For 12 crystals that contain germanium, the table shows band gaps. These are results of r2SCAN+D3(BJ) calculations run in VASP. Relaxation of the structures was done first, with PBEsol. Mean atomic mass is taken from the formula rather than calculated.

```
crystal,structure,band gap (eV),mean atomic mass (u)
GePb2C,P3m1,0.000,124.76
La5Ge3,P6_3/mcm,0.000,114.05
Ge9Sn,Imm2,0.000,77.24
Si3Ge3N8,C2,3.559,29.59
Ge2SiN4,Imma,2.902,32.77
Li8GeSnO8,Amm2,3.857,20.83
Si3GeO8,P3,5.411,23.74
Cs2HgGeBr6,P4/mmm,0.000,101.85
GeO2,P6_222,3.867,34.88
Si2GeSnO8,Imm2,3.354,31.29
GeO2,P6_422,3.608,34.88
SiGeSn2O8,Cmm2,2.146,38.84
```

Mean band gap: 3.707 eV for the 6 crystals that contain oxygen, 1.077 eV for the rest. Crystals with a larger band gap mostly have a lower mean atomic mass. Not every pair follows the tendency. GeO2 (P6_222) has a larger band gap than Si3Ge3N8 (3.867 eV and 3.559 eV), but its mean atomic mass is higher (34.88 u and 29.59 u). GeO2 (P6_422) is another exception. It has the larger band gap (3.608 eV against 3.354 eV for Si2GeSnO8), yet its mean atomic mass is higher, at 34.88 u against 31.29 u.